Below are the density, minimum optical phonon frequency, mean nearest-neighbour distance and maximum zone-centre phonon frequency without LO shift of 19 crystals of space group P-3m1, each obtained from a PBEsol calculation in the unnamed code.

| crystal | density (g/cm³) | min. optical phonon at Γ (cm⁻¹) | mean nearest-neighbour distance (Å) | max. phonon at Γ, no LO shift (cm⁻¹) |
|---|---|---|---|---|
| SnSiO4 | 2.661 | -236.1 | 1.73 | 1117.6 |
| CaCu2Sb2 | 6.145 | 29.8 | 2.67 | 208.1 |
| Y3Mg2Zn | 4.250 | 71.9 | 3.15 | 240.7 |
| Si5C | 2.563 | 52.2 | 2.12 | 719.3 |
| In3Au2 | 10.840 | 44.7 | 2.80 | 136.3 |
| In3Cu2 | 8.268 | 70.1 | 2.71 | 167.4 |
| MgBe2As2 | 4.071 | 96.7 | 2.38 | 480.9 |
| VMoN2 | 7.974 | 233.2 | 2.08 | 645.5 |
| Ge3Sn | 5.443 | 36.0 | 2.50 | 269.9 |
| Zr4Al2CN | 5.585 | 72.5 | 2.44 | 587.2 |
| Ba3Ti2SnO9 | 6.566 | 85.4 | 2.15 | 742.2 |
| Ge2SnS3 | 4.860 | -74.0 | 2.71 | 248.3 |
| GaInCu2O4 | 6.363 | 43.3 | 1.89 | 722.8 |
| Ba3ZrPb2O9 | 7.704 | -86.8 | 2.28 | 745.6 |
| Hf2NbO6 | 9.586 | 85.5 | 2.16 | 587.5 |
| Zr3C2N | 6.932 | 143.7 | 2.30 | 627.8 |
| NbRuN2 | 8.927 | -191.7 | 2.11 | 658.4 |
| Hf3C2N | 13.238 | 104.4 | 2.27 | 657.8 |
| Sc2AlN3 | 4.311 | 186.4 | 2.15 | 698.9 |

Hf3C2N has the highest density in the table (13.238 g/cm³), and Si5C has the lowest density (2.563 g/cm³). The minimum optical phonon frequency and the density show no consistent connection here. The table lists phonon frequencies, with imaginary ones written as negative numbers. A single imaginary frequency is enough to show that the structure is not stable in this form.